### Crystals of space group Fd-3m: bulk modulus and longitudinal speed of sound

Here are 9 crystals of space group Fd-3m, each with its bulk modulus and longitudinal speed of sound as calculated with PBE in the unnamed plane-wave code.

| crystal | bulk modulus (GPa) | longitudinal speed of sound (km/s) |
|---|---|---|
| Rh | 198.28 | 5.164 |
| Pd | 149.11 | 4.468 |
| CsSe2O6 | 109.13 | 6.461 |
| TiNbN2 | 292.87 | 8.527 |
| In3O4 | 121.20 | 5.072 |
| TiO2 | 91.43 | 8.000 |
| ScInN2 | 179.19 | 7.009 |
| Co | 187.72 | 5.904 |
| AgSbO3 | 123.23 | 5.612 |

In this set, the bulk modulus and the longitudinal speed of sound seem to vary independently of each other.